## Volume per atom and formation energy of crystals of space group Fdd2

Calculated values of the volume per atom and formation energy are reported for 9 crystals of space group Fdd2. Quantum ESPRESSO was used throughout, with PBEsol as the method.

```
crystal   volume per atom (Å³)  formation energy (eV/atom)
VGaGe                    14.31                     -0.2509
TiWSn4                   20.77                     -0.1096
TiAl3WSn                 19.23                      0.0380
TiSiGe                   14.62                     -0.5761
VSiGe                    13.33                     -0.3648
ZrHfN2                   11.58                     -1.9265
TiGaSb                   17.96                     -0.4121
VAlGe                    14.22                     -0.2971
Au2Se3                   22.65                      0.0127
```

A larger volume per atom is generally accompanied by a higher formation energy, although the trend is not strict. A deviation is observed for TiSiGe compared with VSiGe. Its volume per atom is larger (14.62 Å³ against 13.33 Å³), but its formation energy (-0.5761 eV/atom) is lower than that of VSiGe (-0.3648 eV/atom). The largest volume per atom in the table is found for Au2Se3 (22.65 Å³), and the smallest for ZrHfN2 (11.58 Å³).